The table lists the volume per atom and Fermi velocity of 9 crystals of space group R3m, calculated with PBE in Quantum ESPRESSO.

```
crystal   volume per atom (Å³)  mean Fermi velocity (×10⁵ m/s)
LiFeO2                    9.69                             1.3
TiAl2Co                  14.91                             2.1
TiAlN2                   11.49                             2.4
LiMoN2                    9.73                             3.0
WSiC2                    11.76                             3.4
GaInSbN                  22.51                             4.4
InBSb2                   26.72                             4.6
TiTaC2                   13.65                             4.9
AlInSbAs                 29.67                             7.7
```

Among the listed crystals, volume per atom is largest for AlInSbAs (29.67 Å³) and smallest for LiFeO2 (9.69 Å³). Crystals with a larger volume per atom tend to have a higher Fermi velocity. TiAl2Co deviates from this trend: its volume per atom (14.91 Å³) exceeds that of LiMoN2 (9.73 Å³), yet its Fermi velocity (2.1 ×10⁵ m/s) is lower than that of LiMoN2 (3.0 ×10⁵ m/s). Mean volume per atom: 26.30 Å³ for the 3 crystals that contain indium, 11.87 Å³ for the rest.